For 19 crystals that contain tin, the volume per atom and density were calculated with PBE, using the unnamed plane-wave code, and the results are collected in the table. No calculation enters the mean atomic mass, which follows from the composition given by each formula.

```json
[
  {"crystal": "LiMg2Sn2", "structure": "P-3m1", "mean atomic mass (u)": 58.59, "volume per atom (Å³)": 25.1, "density (g/cm³)": 3.9},
  {"crystal": "Sn3S5", "structure": "R32", "mean atomic mass (u)": 64.55, "volume per atom (Å³)": 34.9, "density (g/cm³)": 3.1},
  {"crystal": "Mg3Sn2N2", "structure": "P-6m2", "mean atomic mass (u)": 48.34, "volume per atom (Å³)": 25.3, "density (g/cm³)": 3.2},
  {"crystal": "Sn2P", "structure": "C2/m", "mean atomic mass (u)": 89.46, "volume per atom (Å³)": 25.0, "density (g/cm³)": 5.9},
  {"crystal": "SnSe", "structure": "I4mm", "mean atomic mass (u)": 98.84, "volume per atom (Å³)": 28.0, "density (g/cm³)": 5.9},
  {"crystal": "SnC2", "structure": "P6_3/mmc", "mean atomic mass (u)": 47.58, "volume per atom (Å³)": 19.2, "density (g/cm³)": 4.1},
  {"crystal": "SnS", "structure": "Pnma", "mean atomic mass (u)": 75.38, "volume per atom (Å³)": 25.6, "density (g/cm³)": 4.9},
  {"crystal": "HfSnO4", "structure": "P-4m2", "mean atomic mass (u)": 60.20, "volume per atom (Å³)": 11.7, "density (g/cm³)": 8.5},
  {"crystal": "Ge3SnN", "structure": "Pm-3m", "mean atomic mass (u)": 70.12, "volume per atom (Å³)": 29.1, "density (g/cm³)": 4.0},
  {"crystal": "SnBi2O5", "structure": "Pmmn", "mean atomic mass (u)": 77.08, "volume per atom (Å³)": 15.2, "density (g/cm³)": 8.4},
  {"crystal": "PtSnSe3", "structure": "cubic perovskite", "mean atomic mass (u)": 110.14, "volume per atom (Å³)": 25.1, "density (g/cm³)": 7.3},
  {"crystal": "SnSe2", "structure": "P4_2/nmc", "mean atomic mass (u)": 92.22, "volume per atom (Å³)": 36.6, "density (g/cm³)": 4.2},
  {"crystal": "Mn3Sn", "structure": "P6_3/mmc", "mean atomic mass (u)": 70.88, "volume per atom (Å³)": 13.4, "density (g/cm³)": 8.8},
  {"crystal": "Ru2Sn", "structure": "I4/mmm", "mean atomic mass (u)": 106.95, "volume per atom (Å³)": 16.1, "density (g/cm³)": 11.0},
  {"crystal": "SnC2", "structure": "P-3m1", "mean atomic mass (u)": 47.58, "volume per atom (Å³)": 20.6, "density (g/cm³)": 3.8},
  {"crystal": "Ir3Sn", "structure": "P6_3/mmc", "mean atomic mass (u)": 173.84, "volume per atom (Å³)": 15.9, "density (g/cm³)": 18.2},
  {"crystal": "ZnSn2N2", "structure": "P6/mmm", "mean atomic mass (u)": 66.16, "volume per atom (Å³)": 17.4, "density (g/cm³)": 6.3},
  {"crystal": "Sn2O", "structure": "Pn-3m", "mean atomic mass (u)": 84.47, "volume per atom (Å³)": 23.5, "density (g/cm³)": 6.0},
  {"crystal": "Sn2As3", "structure": "Amm2", "mean atomic mass (u)": 92.44, "volume per atom (Å³)": 32.1, "density (g/cm³)": 4.8}
]
```

Crystals with a larger volume per atom tend to have a lower density. The volume per atom of SnSe is larger than that of SnC2 (P-3m1), 28.0 Å³ compared with 20.6 Å³, and still its density is higher: 5.9 g/cm³ for SnSe, 3.8 g/cm³ for SnC2 (P-3m1). The atoms of SnSe take up more room than those of SnC2 (P-3m1), yet SnSe is denser. The reason is the mean atomic mass, which is 98.84 u for SnSe and 47.58 u for SnC2 (P-3m1). Another case of this kind involves SnSe2 and Mg3Sn2N2. Although SnSe2 has the larger volume per atom of the two, 36.6 Å³ compared with 25.3 Å³, its density of 4.2 g/cm³ is higher than the value of 3.2 g/cm³ found for Mg3Sn2N2. Why is SnSe2 denser than Mg3Sn2N2 when its volume per atom is larger? Its atoms are heavier on average, at 92.22 u against 48.34 u. Averaged over the 3 crystals that contain selenium, the volume per atom is 29.9 Å³, and over the remaining ones it is 21.9 Å³. In the volume per atom column, the top value is found for SnSe2 and the bottom value for HfSnO4, 36.6 Å³ and 11.7 Å³ respectively. With a volume per atom of 16.1 Å³ for Ru2Sn and 15.9 Å³ for Ir3Sn, the two crystals are almost alike in this respect, yet their density differs markedly, 11.0 g/cm³ compared with 18.2 g/cm³.